This table gives the minimum optical phonon frequency and mean nearest-neighbour distance of 12 crystals of two elements. All values were calculated with TPSS using VASP.

```
crystal	structure	min. optical phonon at Γ (cm⁻¹)	mean nearest-neighbour distance (Å)
YC6	Pm-3m	-643.90	1.54
TiO2	P4_2/mnm	126.14	1.96
InN	wurtzite	80.27	2.18
Al2Ru	I4/mmm	257.28	2.59
SiSn	wurtzite	44.31	2.62
CdSe	wurtzite	35.04	2.68
AlSb	wurtzite	47.02	2.69
AgMo3	Cu3Au type	165.42	2.81
NbMo3	Cu3Au type	130.69	2.86
Mg2Sn	antifluorite	187.38	2.94
BaSb2	P6/mmm	-63.43	3.26
LaBi3	Cu3Au type	73.55	3.53
```

Of the crystals in the table, Al2Ru has the highest minimum optical phonon frequency (257.28 cm⁻¹) and YC6 the lowest (-643.90 cm⁻¹). I could not identify a clear trend linking the minimum optical phonon frequencies to the mean nearest-neighbour distances in this set.

Following common practice, I report imaginary phonon frequencies as negative numbers in the table. Any such value indicates that the structure is not stable in this form.